GPAW 26.7.0 calculations at the PBEsol level were carried out for 18 crystals of space group P3m1, and the resulting volume per atom and degree of spin polarisation near the Fermi level are tabulated below.

```
crystal     volume per atom (Å³)  degree of spin polarisation (%)
MnCoMo2Ge2                  13.6                              0.5
CrPb2TeSe2                  25.4                              5.4
MnCr2CoGe2                  12.0                             15.5
Co2AgRh                     13.0                             24.1
Hf3V2                       18.6                             24.7
Co2PtRh                     12.7                             25.6
Co2Pt2SiGe                  13.4                             35.2
MnHgSeS                     25.0                             35.5
AlCoAu                      14.1                             37.2
Co2NCl                      12.4                             38.3
Mn2PI                       22.8                             38.7
In3CoAu2                    19.3                             39.9
Al2Co5Cu                    11.4                             41.4
CoAg                        13.7                             46.1
In2CoNi2                    15.3                             56.7
Co5CuPt2                    12.1                             60.1
FePb2TeSe2                  25.3                             63.8
MnCoRu2Ge2                  12.8                             73.0
```

Within this set of crystals, the degree of spin polarisation near the Fermi level shows no evident dependence on the volume per atom. The volume per atom of MnCoMo2Ge2 (13.6 Å³) is nearly the same as that of Co2Pt2SiGe (13.4 Å³), but the degree of spin polarisation near the Fermi level differs clearly: 0.5 % against 35.2 %. The degree of spin polarisation near the Fermi level ranges from 0.5 % for MnCoMo2Ge2 to 73.0 % for MnCoRu2Ge2.